## Volume per atom and Fermi velocity of crystals of two elements

The table below lists the volume per atom and Fermi velocity of 11 crystals of two elements, as calculated with AM05 in SIESTA 5.4.2.

```
crystal   structure  volume per atom (Å³)  mean Fermi velocity (×10⁵ m/s)
AgAu           R-3m                16.786                          13.861
AlAg3         Fm-3m                16.404                          13.441
CuSn      CsCl type                18.137                          12.794
Ag3Au    Cu3Au type                16.944                          11.102
NbMo2          Fmmm                16.008                           7.855
Li3Ag         Fm-3m                16.280                           7.651
ZrAg         P4/nmm                19.354                           5.074
CoSb      NiAs type                16.364                           4.882
CoAs      NiAs type                13.361                           4.595
AuPt3    Cu3Au type                15.473                           4.138
NbN        wurtzite                12.898                           3.264
```

Crystals with a higher Fermi velocity tend, on the whole, to have a larger volume per atom as well. AlAg3 departs from this tendency. Its Fermi velocity is higher than that of ZrAg (13.441 ×10⁵ m/s against 5.074 ×10⁵ m/s), yet its volume per atom is smaller (16.404 Å³ against 19.354 Å³). The comparison of AgAu with CuSn likewise departs from the trend. Here AgAu exhibits the higher Fermi velocity (13.861 ×10⁵ m/s versus 12.794 ×10⁵ m/s), yet its volume per atom of 16.786 Å³ is smaller than the 18.137 Å³ found for CuSn. Of the crystals in the table, 5 contain silver. Their mean volume per atom is 17.154 Å³, while that of the remaining crystals is 15.373 Å³.